### Table: Fermi velocities of crystals that contain carbon

Runs in VASP with r2SCAN gave the Fermi velocities of the 19 crystals that contain carbon listed in the table. Geometry: relaxed with PBEsol prior to the calculations recorded here. The mean atomic mass was added from the formula and did not come from the calculations.

```
crystal         mean atomic mass (u)  mean Fermi velocity (×10⁵ m/s)
TiVC2 (P-6m2)                  30.71                             4.5
TiVCN (P4/mmm)                 31.21                             5.0
Si2GeC (P3m1)                  35.20                             5.4
NiCuBC (Amm2)                  36.27                             3.6
TiNbC2 (P-6m2)                 41.20                             6.3
CrMoC2 (P-3m1)                 42.99                             3.1
NbCrSiC (R3m)                  46.25                             4.6
WSiC2 (P3m1)                   58.99                             4.8
HfCrCN (P3m1)                  64.13                             3.2
HfNbCN (R3m)                   74.35                             6.9
TaNbCN (Pmm2)                  74.97                             3.9
TaNbCN (Cm)                    74.97                             3.7
HfCrC (P3m1)                   80.83                             3.0
TiWC (P3m1)                    81.24                             2.4
TaVC (P3m1)                    81.30                             2.9
HfMoC (P3m1)                   95.48                             2.2
ZrWC (P3m1)                    95.69                             2.2
Ta2SeC (Imm2)                 113.22                             3.8
HfWC (P3m1)                   124.78                             2.4
```

- The series HfCrC 3.0 ×10⁵ m/s, HfMoC 2.2 ×10⁵ m/s, HfWC 2.4 ×10⁵ m/s showed no steady rise or fall of the Fermi velocity down the group.
- A higher Fermi velocity tended to go with a lower mean atomic mass in this table.
- HfNbCN and TiVC2 were one exception. Although HfNbCN had the higher Fermi velocity (6.9 ×10⁵ m/s, against 4.5 ×10⁵ m/s for TiVC2), its mean atomic mass of 74.35 u was higher than the 30.71 u of TiVC2.
- Averaged over the 5 crystals that contain niobium, the Fermi velocity was 5.1 ×10⁵ m/s, against 3.5 ×10⁵ m/s for the rest.

Whether every one of these crystals can actually be made was not settled by the calculations, and some are known only on paper.